This data set contains 13 crystals of two elements. For each, UPET 0.3.1 with PET-OMat-S provides the calculated Young's modulus and density.

| crystal | Young's modulus (GPa) | density (g/cm³) |
|---|---|---|
| Mg3Al (Cu3Au type) | 50 | 2.0 |
| Si5Ge (Imm2) | 141 | 2.8 |
| NaAs (P2_12_12_1) | 21 | 3.3 |
| SiSn (Pmma) | 75 | 4.4 |
| ZrAs (rock salt) | 118 | 6.7 |
| Fe3Ge (Fm-3m) | 179 | 8.6 |
| TaSi2 (Fddd) | 299 | 8.9 |
| Ni3Pd (Cmmm) | 213 | 9.7 |
| CuPd (CsCl type) | 121 | 10.4 |
| TaZn2 (cubic Laves) | 221 | 11.5 |
| Co7Ir3 (P3m1) | 281 | 13.4 |
| CrW (Cmmm) | 319 | 13.9 |
| Pt2B (Pnnm) | 144 | 16.7 |

NaAs shows the lowest Young's modulus (21 GPa), while CrW shows the highest (319 GPa). A higher density generally goes with a higher Young's modulus in this table. Pt2B breaks the pattern relative to TaSi2. Its density is higher (16.7 g/cm³ against 8.9 g/cm³), while its Young's modulus is lower (144 GPa against 299 GPa).